# Crystals of space group R3 and their calculated band gaps

Using GPAW at the HSE06@PBE level, the band gaps were computed for 8 crystals of space group R3, and the table below reports them. Structural relaxation was carried out earlier with PBE+D3(BJ), and the relaxed structures served as input for these calculations. While the other values are calculated, the mean atomic mass is simply obtained from the chemical formula.

| crystal | band gap (eV) | mean atomic mass (u) |
|---|---|---|
| SnSb2O6 | 2.266 | 50.9 |
| ZnGeBr6 | 2.323 | 77.2 |
| ZnSnBr6 | 2.888 | 82.9 |
| SbAsI6 | 2.513 | 119.8 |
| ZrZnI6 | 2.445 | 114.8 |
| AlBN2 | 3.399 | 16.5 |
| InSbI6 | 1.977 | 124.7 |
| BiSbI6 | 2.729 | 136.5 |

No clear connection between the mean atomic mass and the band gap can be seen in these results.